Using PBE within GPAW 26.7.0, we calculated the effective hole mass, formation energy, band gap and effective electron mass of 18 crystals of space group Cm that contain selenium. The results are collected in the table.

```
crystal         hole mass (mₑ)  formation energy (eV/atom)  band gap (eV)  electron mass (mₑ)
Mg3ZnSe4                 0.453                       -1.11           2.02               0.171
Mg6Te3Se2S               0.587                       -1.07           1.86               0.208
Cs5AgSe2S                2.303                       -0.86           0.87               0.329
Cs4TeSe5                 2.284                       -0.85           0.77               0.547
Rb2K2Se3S3               2.368                       -0.79           0.84               0.528
LuTa2AlSe8               0.535                       -0.78           0.53               0.640
Ti2Pt2SeS7               1.431                       -0.77           0.39               0.436
Cs4Te5Se                 1.918                       -0.76           0.48               0.440
ZnCdSeS                  0.295                       -0.69           0.99               0.105
LuTa2BiSe8               0.909                       -0.66           0.52               0.373
Cd5Se2S3                 0.230                       -0.64           0.72               0.088
Zn2Cd3TeSe4              0.164                       -0.61           0.58               0.062
ZnCd3Te2SeS              0.164                       -0.53           0.50               0.065
MgSn2Pb2Te2Se3           0.142                       -0.52           0.41               0.239
CdPbSeS                  0.705                       -0.51           1.25               0.536
Pb6Se5S                  0.266                       -0.48           1.17               0.238
BiSbTe2Se                0.301                       -0.22           0.36               0.113
Ge5Te3SeS                0.241                       -0.14           0.60               0.194
```

Among the crystals considered, Rb2K2Se3S3 has the largest effective hole mass (2.368 mₑ), while MgSn2Pb2Te2Se3 has the smallest (0.142 mₑ). Crystals with a larger effective hole mass tend to have a larger effective electron mass. One departure from the trend concerns Cs5AgSe2S and LuTa2AlSe8: the effective hole mass of Cs5AgSe2S is larger (2.303 mₑ versus 0.535 mₑ), yet its effective electron mass (0.329 mₑ) is smaller than that of LuTa2AlSe8 (0.640 mₑ). The mean effective hole mass is 2.168 mₑ for the 3 crystals that contain caesium and 0.586 mₑ for all others.